**Calculated lattice parameter b, lattice parameter c and volume per atom across crystals of space group C222 that contain oxygen**

Here we have 9 crystals of space group C222 that contain oxygen. Their lattice parameter b, lattice parameter c and volume per atom were computed with PET-OMat-S+D3(BJ), using UPET 0.3.1.

```
crystal      b (Å)  c (Å)  volume per atom (Å³)
ZrTi3O8     9.9001   5.45                12.219
Ge2CO6      8.5311   5.55                13.189
ZrHf2TiO8  10.3507   5.59                13.460
ZrHf3O8    10.5580   5.66                14.074
Si2GeO6     9.0324   5.69                14.692
TiSi2O6     9.4467   5.84                15.801
Si2SnO6     9.4920   5.89                16.218
HfSi2O6     9.8599   6.01                17.003
ZrSi2O6     9.9404   6.03                17.211
```

The lattice parameter c runs from 5.45 Å for ZrTi3O8 up to 6.03 Å for ZrSi2O6. The order by lattice parameter c matches the order by volume per atom exactly, for all entries. In the series TiSi2O6 5.84 Å, ZrSi2O6 6.03 Å, HfSi2O6 6.01 Å, only one element changes, moving down its group, but the lattice parameter c does not change in one direction throughout. Averaged over the 5 crystals that contain silicon, the lattice parameter c is 5.89 Å, compared with 5.56 Å for the rest.